## Calculated volume per atom, formation energy and band gap for crystals that contain lead

The values in the following table are the volume per atom, formation energy and band gap of 9 crystals that contain lead. I obtained them from r2SCAN calculations carried out in VASP 6.6.1. Mean atomic masses are taken from the formula of each crystal. They are not calculated results.

\begin{tabular}{lrrrr}
\hline
crystal & volume per atom (Å³) & mean atomic mass (u) & formation energy (eV/atom) & band gap (eV) \\
\hline
LaTiAlPbO6 (P4\_2/mmc) & 11.5 & 51.70 & -3.093 & 2.52 \\
Sc2TiPbO6 (R32) & 12.8 & 44.10 & -2.946 & 1.71 \\
BaNb2Al2Pb3O12 (I4mm) & 12.4 & 59.53 & -2.612 & 1.39 \\
ScPbBiTe4 (I-4m2) & 34.8 & 138.79 & -0.606 & 0.00 \\
Pb3Te2Se (C2/m) & 33.0 & 159.30 & -0.558 & 0.91 \\
HfSn2Pb3S9 (Cmmm) & 25.2 & 88.40 & -0.551 & 0.00 \\
GePb3Te4 (P4/mmm) & 32.9 & 150.58 & -0.349 & 0.78 \\
Au12Pb3Sb (Fmm2) & 21.0 & 194.19 & -0.010 & 0.00 \\
Ni3Pb (Cu3Au type) & 13.4 & 95.82 & 0.163 & 0.00 \\
\hline
\end{tabular}

The largest volume per atom in the table belongs to ScPbBiTe4 (34.8 Å³), the smallest to LaTiAlPbO6 (11.5 Å³). Where one crystal has a higher mean atomic mass than another, its volume per atom is usually larger too. The volume per atom of Au12Pb3Sb is smaller than that of ScPbBiTe4 (21.0 Å³ against 34.8 Å³), even though Au12Pb3Sb has the higher mean atomic mass (194.19 u against 138.79 u). I cannot tell from these calculations whether every one of these crystals can be made. Some are known only on paper.